The table lists mean nearest-neighbour distance, density and shear modulus for 6 crystals that contain germanium. All values were calculated with SevenNet-l3i5 in SevenNet 0.13.0.

```
crystal	structure	mean nearest-neighbour distance (Å)	density (g/cm³)	shear modulus (GPa)
La3ScGe3	P-6m2	2.9890	5.7	22.3
Pd6SiGe2	P-62c	2.5098	9.8	31.0
Zr2HfGeS8	P-42m	2.4751	4.7	21.4
Si7Ge	P-43m	2.3760	2.7	46.4
ZrSiGe2O8	Pmmm	1.8953	5.2	107.8
ZrGeO4	Pc	1.8884	5.7	81.3
```

- The highest shear modulus in the table is that of ZrSiGe2O8, 107.8 GPa. The lowest is that of Zr2HfGeS8, 21.4 GPa.
- The shear modulus and the mean nearest-neighbour distance mostly move in opposite directions. Where the shear modulus is higher, the mean nearest-neighbour distance is usually smaller.
- Compare La3ScGe3 with Zr2HfGeS8. The shear modulus is 22.3 GPa for La3ScGe3 and 21.4 GPa for Zr2HfGeS8, so it is higher for La3ScGe3. The mean nearest-neighbour distance is 2.9890 Å for La3ScGe3 and 2.4751 Å for Zr2HfGeS8, which is larger for La3ScGe3.